The table below lists Fermi velocity and density of states near the Fermi level for 7 crystals that contain titanium. These are calculated values, obtained with PBEsol using the unnamed plane-wave code.

```
crystal         mean Fermi velocity (×10⁵ m/s)  DOS within 0.2 eV of the Fermi level (states/eV per atom)
TiCu2Mo (Pmmm)                           3.667                                                      0.978
TiAl2 (I4/mmm)                           4.479                                                      0.511
TiWPC (R3m)                              3.917                                                      0.523
Ti2InAg (P4mm)                           2.507                                                      1.030
TiSnSe (P3m1)                            4.104                                                      0.595
LiTiO2 (P-3m1)                           4.478                                                      0.338
TiNi (Cmcm)                              2.119                                                      0.669
```

Of all the entries, Ti2InAg comes out with the highest density of states near the Fermi level (1.030 states/eV per atom) and LiTiO2 with the lowest (0.338 states/eV per atom). In most cases, a crystal whose density of states near the Fermi level is higher has a Fermi velocity that is lower. The trend does not hold everywhere. TiCu2Mo has a higher density of states near the Fermi level than TiNi (0.978 states/eV per atom vs. 0.669 states/eV per atom), and still its Fermi velocity (3.667 ×10⁵ m/s) is higher than that of TiNi (2.119 ×10⁵ m/s).